**Results for crystals that contain barium: density, volume per atom and formation energy**

For 19 crystals that contain barium, density, volume per atom and formation energy were calculated with PBEsol in VASP and are given in the table.

```
crystal,structure,density (g/cm³),volume per atom (Å³),formation energy (eV/atom)
Ba2CeMoSe6,P4/mmm,5.66,28.89,-1.192
BaSrGe2S6,P-6m2,4.19,22.28,-0.938
BaFeTeS,Pmm2,5.72,25.59,-0.885
BaCuF3,cubic perovskite,5.82,14.72,-2.526
Ba2CeRuO6,Fm-3m,6.90,14.73,-2.588
BaSc2HfO6,R32,6.44,12.94,-3.298
Ba2CaB2O6,C2/m,4.76,13.71,-2.932
Ba2CuTeO6,I4/mmm,6.93,13.47,-1.866
BaO2,Cmcm,4.55,20.58,-1.904
BaZrGe2O7,Imma,6.25,11.74,-2.362
Ba2SrCdSiGe4,Cm,5.65,25.89,-0.449
BaGeCO,R3m,5.03,19.63,0.300
Ba2TiSnO6,P4/mmm,6.65,13.42,-2.760
Ba2InSbS5,Cmc2_1,4.76,26.04,-1.274
Ba2SeS3,P1,4.26,29.21,-1.466
Ba2LaCu2BiO7,Pmm2,7.41,14.85,-2.011
Ba2ZrNbO6,Fm-3m,6.51,14.14,-3.173
Ba3ZrPb2O9,P-3m1,7.65,15.36,-2.328
BaZrPb2Se7,Imma,5.95,30.36,-0.700
```

The formation energy ranged from -3.298 eV/atom for BaSc2HfO6 to 0.300 eV/atom for BaGeCO. A tendency showed between formation energy and volume per atom: the two mostly rose together. The comparison of BaGeCO with Ba2SeS3 ran the other way. With 0.300 eV/atom against -1.466 eV/atom, BaGeCO had the higher formation energy, yet its volume per atom of 19.63 Å³ was smaller than the 29.21 Å³ of Ba2SeS3. Averaged over the 4 crystals that contain germanium, the formation energy was -0.862 eV/atom. For the rest it was -2.060 eV/atom. The calculations did not settle whether all of these crystals can be made, and some have never been made.